The table below collects the calculated maximum atomic spin moment and gap between filled and empty levels of 6 point defects in crystals that contain chlorine, obtained with r2SCAN+rVV10 in the unnamed plane-wave code. Prior to the calculations, r2SCAN was used to relax the crystal structures.

| crystal | crystal structure | defect | max. spin moment of an atom (μB) | gap between filled and empty levels (eV) |
|---|---|---|---|---|
| Cd2AgCCl | P4mm | Ni-doped, cell of 30 atoms | 0.8 | 0.41 |
| LaCl3 | P6_3/m | La vacancy, cell of 23 atoms | 0.4 | 0.00 |
| Sr2CrClO4 | Pbcm | C interstitial, cell of 33 atoms | 1.3 | 0.00 |
| ThCs2Cl6 | P-3m1 | Cl vacancy, cell of 26 atoms | 0.3 | 0.63 |
| K2BrClO6 | R3m | Cl vacancy, cell of 69 atoms | 0.3 | 1.79 |
| Rb2SnBr3Cl3 | Fmm2 | Cl interstitial, cell of 37 atoms | 0.5 | 0.61 |

In general, a larger gap between filled and empty levels goes with a smaller maximum atomic spin moment, though not in every case. For Ni-doped Cd2AgCCl, the gap between filled and empty levels of 0.41 eV exceeds the 0.00 eV of the La vacancy in LaCl3, yet its maximum atomic spin moment is larger, 0.8 μB against 0.4 μB, contrary to the trend.